Using EAM in LAMMPS, we obtain the Debye temperature and Young's modulus of 13 crystals that contain platinum. The table below lists the results.

| crystal | structure | elastic Debye temperature (K) | Young's modulus (GPa) |
|---|---|---|---|
| FeNi6Pt | Pmm2 | 359.94 | 174.06 |
| CoNiPt2 | I4/mmm | 275.85 | 167.38 |
| CoNi2Pt3 | C2/m | 276.23 | 167.61 |
| CoNiPt2 | Pmm2 | 264.70 | 154.38 |
| AlCu2Pt | I-4m2 | 258.26 | 99.63 |
| Co3Pt | Cu3Au type | 301.61 | 149.84 |
| Fe5Co6Pt | Pmmm | 401.48 | 196.99 |
| AlPtMo6 | Pm-3 | 418.35 | 269.90 |
| Fe9CoPdPt | Pm | 410.37 | 210.15 |
| Fe3Pd4Pt | Pmmm | 314.88 | 163.79 |
| Ni12PdPt2 | C2/m | 356.47 | 177.92 |
| FeNiPt2 | Pmmm | 263.34 | 152.10 |
| TiCoPtMo | F-43m | 262.07 | 112.72 |

In most cases, a crystal with a higher Young's modulus also has a higher Debye temperature. An exception is CoNiPt2 (I4/mmm): its Young's modulus of 167.38 GPa is higher than that of Co3Pt (149.84 GPa), while its Debye temperature of 275.85 K is lower than that of Co3Pt (301.61 K).

The same happens for CoNi2Pt3 and Fe3Pd4Pt. Here CoNi2Pt3 has the higher Young's modulus of the two, 167.61 GPa against 163.79 GPa for Fe3Pd4Pt, and yet its Debye temperature is lower, at 276.23 K compared with 314.88 K. AlPtMo6 has the highest Young's modulus in the table, 269.90 GPa, and AlCu2Pt has the lowest, 99.63 GPa.